Calculated distance to the site's neighbours and change in volume per atom of point defects in crystals that contain sulfur

This table gives distance to the site's neighbours and change in volume per atom for 8 point defects in crystals that contain sulfur. None of these values are measured. They come from PBEsol calculations carried out in the unnamed plane-wave code.

| crystal | crystal structure | defect | mean distance to neighbours (Å) | change in volume (%) |
|---|---|---|---|---|
| TaInSe2S2 | P2_1/c | 12.5% As | 2.58 | 1.31 |
| InAg2BiS4 | Pmn2_1 | Hg-doped, cell of 32 atoms | 2.55 | −0.80 |
| SrAlGaS4 | P4/nbm | Sn-doped, cell of 28 atoms | 2.54 | 1.30 |
| Cu2AgPS4 | Pmn2_1 | Sb-doped, cell of 32 atoms | 2.53 | 2.67 |
| In2S3 | R-3c | Bi-doped, cell of 40 atoms | 2.76 | 1.49 |
| MgS | P6_3mc | Cu-doped, cell of 32 atoms | 2.32 | −1.42 |
| PbS | rock salt | Ga-doped, cell of 32 atoms | 2.78 | −1.82 |
| ScIn3S6 | R3 | Ti-doped, cell of 40 atoms | 2.47 | −1.00 |

The distance to the site's neighbours ranges from 2.32 Å for Cu-doped MgS to 2.78 Å for Ga-doped PbS. The distance to the site's neighbours and the change in volume per atom do not appear to be related in any clear way for these crystals. Compare Hg-doped InAg2BiS4 and Sn-doped SrAlGaS4. Their distances to the site's neighbours are almost equal, 2.55 Å and 2.54 Å, while the change in volume per atom is −0.80 % for Hg-doped InAg2BiS4 and 1.30 % for Sn-doped SrAlGaS4.